### Electron affinity, ionisation energy and minimum direct gap for films that contain oxygen

This table holds calculated electron affinity, ionisation energy and minimum direct gap for 7 films that contain oxygen. The method is PBE0@PBE, and the program is GPAW. Structural relaxation used a different method, r2SCAN.

<table>
<tr><th>crystal</th><th>crystal structure</th><th>film</th><th>electron affinity (eV)</th><th>ionisation energy (eV)</th><th>minimum direct gap (eV)</th></tr>
<tr><td>NaIO4(001)</td><td>I4_1/a</td><td>5.9 Å</td><td>4.5</td><td>9.92</td><td>5.395</td></tr>
<tr><td>GeO2(110)</td><td>I-42d</td><td>9.0 Å</td><td>4.9</td><td>9.91</td><td>5.002</td></tr>
<tr><td>YNbO4(001)</td><td>P2/c</td><td>7.9 Å</td><td>2.4</td><td>8.76</td><td>6.437</td></tr>
<tr><td>SiO2(001)</td><td>C2/c</td><td>13.7 Å</td><td>3.7</td><td>8.50</td><td>4.804</td></tr>
<tr><td>KClO3(010)</td><td>P2_1/m</td><td>5.6 Å</td><td>0.7</td><td>8.37</td><td>7.756</td></tr>
<tr><td>SnO2(001)</td><td>P4_2/mnm</td><td>4.8 Å</td><td>5.2</td><td>7.97</td><td>3.006</td></tr>
<tr><td>Li2SiO3(110)</td><td>Cmc2_1</td><td>9.3 Å</td><td>0.9</td><td>7.39</td><td>6.590</td></tr>
</table>

Minimum direct gap ranges from 3.006 eV for SnO2(001) to 7.756 eV for KClO3(010). By and large, the crystals with the larger electron affinity are those with the smaller minimum direct gap. Against this tendency, the electron affinity of NaIO4(001) exceeds that of SiO2(001) (4.5 eV against 3.7 eV), while its minimum direct gap is larger: 5.395 eV against 4.804 eV.